**A comparison of ionisation energy, band gap and electron affinity across films that contain zinc**

Listed below are 7 films that contain zinc, each with its ionisation energy, band gap and electron affinity, all calculated with HSE06+D3(BJ) as implemented in VASP 6.6.1. The structures used here are those obtained from a previous relaxation with r2SCAN.

| crystal | crystal structure | film | ionisation energy (eV) | band gap (eV) | electron affinity (eV) |
|---|---|---|---|---|---|
| ZnPbO2(010) | P2_1/m | 5.5 Å | 5.8 | 3.65 | 2.2 |
| ZnSe(11-20) | wurtzite | 8.1 Å | 6.5 | 3.23 | 3.3 |
| InGaZnO4(11-20) | R3m | 8.2 Å | 7.1 | 3.04 | 4.1 |
| MgZnO2(10-10) | R-3m | 4.3 Å | 5.0 | 2.11 | 2.8 |
| ZnCdO2(11-20) | P3m1 | 10.1 Å | 6.6 | 2.02 | 4.6 |
| ZnHgTeS(11-20) | P3m1 | 8.6 Å | 6.1 | 2.02 | 4.1 |
| ZnHgTeSe(11-20) | P3m1 | 8.6 Å | 6.0 | 1.88 | 4.1 |

Within this set, the largest band gap belongs to ZnPbO2(010) (3.65 eV), while the smallest band gap is found for ZnHgTeSe(11-20) (1.88 eV). The table shows a broad inverse tendency: where the electron affinity is larger, the band gap is usually smaller. ZnCdO2(11-20) departs from this trend. Its electron affinity is larger than that of ZnHgTeSe(11-20) (4.6 eV against 4.1 eV), yet its band gap is larger (2.02 eV against 1.88 eV).